## Computed values of density of states near the Fermi level, surface energy, mean nearest-neighbour distance and work function, films with (110) faces

The table below lists 15 films with (110) faces with their density of states near the Fermi level, surface energy, mean nearest-neighbour distance and work function. All values were calculated with PBE in SIESTA.

| crystal | crystal structure | film | DOS within 0.2 eV of the Fermi level (states/eV per atom) | surface energy (J/m²) | mean nearest-neighbour distance (Å) | work function (eV) |
|---|---|---|---|---|---|---|
| NiRu(110) | P4/mmm | 9.2 Å | 1.633 | 2.719 | 2.53 | 4.5 |
| Ta(110) | bcc | 11.6 Å | 1.344 | 2.557 | 2.81 | 4.3 |
| HgRu2Si(110) | P4/mmm | 6.2 Å | 1.162 | 1.724 | 2.57 | 4.3 |
| WP(110) | I4_1md | 3.4 Å | 1.047 | 1.995 | 2.41 | 4.3 |
| WMoN(110) | I4_1md | 4.5 Å | 1.026 | 2.856 | 1.99 | 3.8 |
| MgRh(110) | CsCl type | 6.6 Å | 0.954 | 1.661 | 2.67 | 4.0 |
| BeFeNi2(110) | P4/mmm | 3.6 Å | 0.880 | 2.694 | 2.25 | 4.6 |
| InTe(110) | rock salt | 6.7 Å | 0.547 | 0.339 | 3.11 | 4.4 |
| AlNi(110) | CsCl type | 12.1 Å | 0.497 | 1.712 | 2.48 | 4.6 |
| Zn2NiCu(110) | P4/mmm | 3.8 Å | 0.475 | 1.825 | 2.48 | 3.8 |
| CrAu4(110) | I4/m | 4.6 Å | 0.463 | 1.291 | 2.76 | 4.9 |
| AlCu(110) | P4/mmm | 10.3 Å | 0.366 | 1.297 | 2.60 | 4.3 |
| Cu(110) | fcc | 5.1 Å | 0.341 | 1.954 | 2.51 | 4.2 |
| Si2C(110) | Imma | 7.6 Å | 0.247 | 1.274 | 1.81 | 4.5 |
| CdTe(110) | rock salt | 8.6 Å | 0.189 | 0.318 | 2.89 | 4.8 |

Crystals with a higher density of states near the Fermi level mostly have a higher surface energy as well. An exception: InTe(110) has a density of states near the Fermi level of 0.547 states/eV per atom and Cu(110) one of 0.341 states/eV per atom, so the density of states near the Fermi level of InTe(110) is higher. Even so, the surface energy of InTe(110) (0.339 J/m²) is lower than that of Cu(110) (1.954 J/m²).

Likewise, HgRu2Si(110) does not follow the tendency when set beside BeFeNi2(110). Its density of states near the Fermi level (1.162 states/eV per atom) is higher than that of BeFeNi2(110) (0.880 states/eV per atom), while its surface energy (1.724 J/m²) is lower than that of BeFeNi2(110) (2.694 J/m²). The mean density of states near the Fermi level is 0.394 states/eV per atom for the 3 crystals that contain copper and 0.832 states/eV per atom for all others. The density of states near the Fermi level is highest for NiRu(110) (1.633 states/eV per atom) and lowest for CdTe(110) (0.189 states/eV per atom).